### Calculated maximum atomic spin moment, defect formation energy, maximum shift of a host atom and gap between filled and empty levels for copper interstitials

The table lists maximum atomic spin moment, defect formation energy, maximum shift of a host atom and gap between filled and empty levels for 10 copper interstitials, calculated with PBEsol in the unnamed code.

\begin{tabular}{lrrrrrr}
\hline
crystal & crystal structure & defect & max. spin moment of an atom (μB) & defect formation energy (eV) & max. shift of a host atom (Å) & gap between filled and empty levels (eV) \\
\hline
NbVO5 & Cc & Cu interstitial, cell of 29 atoms & 0.4 & 0.756 & 0.21 & 0.108 \\
AgMo2BiO8 & I-4 & Cu interstitial, cell of 25 atoms & 0.1 & 2.365 & 0.12 & 0.000 \\
K2O & antifluorite & Cu interstitial, cell of 49 atoms & 0.1 & 2.882 & 1.37 & 0.742 \\
Cr2F5 & C2/c & Cu interstitial, cell of 29 atoms & 3.0 & 3.058 & 0.24 & 0.000 \\
CaMo2PbO8 & I-4 & Cu interstitial, cell of 25 atoms & 0.1 & 3.132 & 0.15 & 0.000 \\
Sc2TiSiO7 & Cm & Cu interstitial, cell of 34 atoms & 0.3 & 3.299 & 0.88 & 0.000 \\
SiO2 & C2 & Cu interstitial, cell of 37 atoms & 0.3 & 3.894 & 0.08 & 0.177 \\
YNbO4 & P2/c & Cu interstitial, cell of 25 atoms & 0.2 & 3.992 & 0.16 & 0.000 \\
AlPO4 & I-4 & Cu interstitial, −1.5\% biaxial strain in the (001) plane, cell of 49 atoms & 0.2 & 4.106 & 0.19 & 0.310 \\
LaOF & R-3m & Cu interstitial, cell of 25 atoms & 0.2 & 4.241 & 0.09 & 0.219 \\
\hline
\end{tabular}

Sorting the entries by gap between filled and empty levels does not produce any recognizable order in defect formation energy. The defects are neutral. Their energies refer to atoms exchanged with the pure elements.